# Effective electron mass and band gap computed for crystals that contain oxygen

We calculated the effective electron mass and band gap of 7 crystals that contain oxygen with LDA, using GPAW with local orbitals. The results are listed below. Structure relaxation was done separately, with r2SCAN, before these runs. The column for mean atomic mass comes from the formula, not from the calculations.

| crystal | structure | electron mass (mₑ) | mean atomic mass (u) | band gap (eV) |
|---|---|---|---|---|
| SnSiO4 | Cc | 0.90 | 35 | 3.026 |
| Sn4SeSO6 | R3m | 0.28 | 57 | 1.535 |
| WSi2GeO8 | P3m1 | 1.86 | 37 | 2.503 |
| SiGeO4 | Cc | 1.20 | 27 | 4.673 |
| Sn2SeO3 | R-3m | 0.28 | 61 | 1.526 |
| Mg2SiGeO6 | Cc | 0.42 | 25 | 3.314 |
| ZrTiSn2O6 | P4/mmm | 0.25 | 47 | 1.529 |

WSi2GeO8 has the largest effective electron mass in the table, 1.86 mₑ, and ZrTiSn2O6 has the smallest effective electron mass, 0.25 mₑ. Crystals with a larger band gap mostly have a larger effective electron mass as well. The tendency does not hold for Mg2SiGeO6 and WSi2GeO8. Although Mg2SiGeO6 has a larger band gap (3.314 eV against 2.503 eV), its effective electron mass of 0.42 mₑ is smaller than the 1.86 mₑ of WSi2GeO8. Averaged over the 4 crystals that contain silicon, the effective electron mass is 1.09 mₑ. For the rest it is 0.27 mₑ. Expect band gaps from LDA to be smaller than measured band gaps in most cases. Whether all of these crystals can be made is not shown by such calculations. Some exist only on paper.